The table lists the substitution energy and distance to the site's neighbours of 11 point defects in crystals that contain bismuth, calculated with MACE-MPA-0 in MACE.

| crystal | crystal structure | defect | substitution energy (eV) | mean distance to neighbours (Å) |
|---|---|---|---|---|
| Ag3BiTe4 | C2/m | S-doped, cell of 24 atoms | 0.090 | 2.90 |
| GaPt6Bi | P4/mmm | Hg-doped, cell of 32 atoms | 1.851 | 2.88 |
| Bi3SbSe3 | P2_1/m | Mg-doped, cell of 28 atoms | -1.324 | 2.88 |
| YBi2BrO4 | P4/mmm | Se-doped, cell of 32 atoms | 1.846 | 3.69 |
| Bi2Sb2Te4SeS | – | Sn-doped, sheet, cell of 20 atoms | -0.248 | 3.11 |
| LaBi2 | Cmce | Y-doped, cell of 24 atoms | 0.540 | 3.41 |
| AlBiO3 | R3c | Ge-doped, cell of 40 atoms | 0.506 | 2.36 |
| LaBiTeO2 | I4mm | Ge-doped, cell of 25 atoms | 0.415 | 2.47 |
| InBi2SbTe6 | – | Pb-doped, sheet, cell of 20 atoms | -0.018 | 3.26 |
| CaCdBiF | P4/nmm | Sn-doped, cell of 32 atoms | 0.140 | 2.92 |
| Ni2BiAs | P-6m2 | Pb-doped, cell of 32 atoms | 0.210 | 2.67 |

The distance to the site's neighbours gives no clear guide to the substitution energy here. All defects are neutral. Their energies refer to atoms exchanged with the pure elements.